**Crystals that contain zirconium: formation energies**

For 8 crystals that contain zirconium, the formation energies were calculated with PBEsol using Quantum ESPRESSO, and the results are given below. The mean atomic mass was not a result of the calculations. It followed directly from the formula.

| crystal | formation energy (eV/atom) | mean atomic mass (u) |
|---|---|---|
| Zr4CuAuSe8 (F-43m) | -1.06 | 89.80 |
| Zr4Si7Ge (C2) | -0.66 | 52.84 |
| Zr3TiSi4 (Pm) | -0.96 | 54.23 |
| ZrHfGe2O6 (R3m) | -2.51 | 51.10 |
| Ca3ZrOsO7 (I4mm) | -2.54 | 42.81 |
| Zr3Hf2Ti2N7 (C2/m) | -1.93 | 58.89 |
| BaZrCo2O6 (P4/mmm) | -1.92 | 44.24 |
| Zr2GeO6 (I4/mmm) | -2.63 | 39.01 |

Crystals with a higher mean atomic mass mostly had a higher formation energy as well. Zr4CuAuSe8 was an exception when compared with Zr4Si7Ge. Its mean atomic mass was higher, 89.80 u against 52.84 u, and yet its formation energy was lower, -1.06 eV/atom against -0.66 eV/atom. Averaged over the 4 crystals that contain oxygen, the formation energy was -2.40 eV/atom. For the remaining crystals the mean was -1.15 eV/atom.